Calculated surface energy, mean nearest-neighbour distance and band gap of films with (101) faces that contain tellurium

For 6 films with (101) faces that contain tellurium we compute the surface energy, mean nearest-neighbour distance and band gap with PBEsol in VASP 6.6.1. The table gives the values.

```json
[
  {"crystal": "TeO2(101)", "crystal structure": "P4_32_12", "film": "8.1 Å", "surface energy (J/m²)": 0.38, "mean nearest-neighbour distance (Å)": 1.913, "band gap (eV)": 2.288},
  {"crystal": "KAlTe2(101)", "crystal structure": "I4/mcm", "film": "5.3 Å", "surface energy (J/m²)": 0.14, "mean nearest-neighbour distance (Å)": 2.867, "band gap (eV)": 2.236},
  {"crystal": "NaInTe2(101)", "crystal structure": "I4/mcm", "film": "5.4 Å", "surface energy (J/m²)": 0.21, "mean nearest-neighbour distance (Å)": 2.892, "band gap (eV)": 1.216},
  {"crystal": "Bi2TeO2(101)", "crystal structure": "I4/mmm", "film": "11.3 Å", "surface energy (J/m²)": 0.53, "mean nearest-neighbour distance (Å)": 2.407, "band gap (eV)": 0.567},
  {"crystal": "InTe(101)", "crystal structure": "I4/mcm", "film": "10.8 Å", "surface energy (J/m²)": 0.42, "mean nearest-neighbour distance (Å)": 2.884, "band gap (eV)": 0.000},
  {"crystal": "Sm2TeO2(101)", "crystal structure": "I4/mmm", "film": "3.8 Å", "surface energy (J/m²)": 0.75, "mean nearest-neighbour distance (Å)": 2.354, "band gap (eV)": 0.000}
]
```

The table shows a tendency for the band gap to decrease as the surface energy increases. TeO2(101) departs from this tendency. Its surface energy is higher than that of KAlTe2(101) (0.38 J/m² against 0.14 J/m²), but its band gap is larger (2.288 eV against 2.236 eV).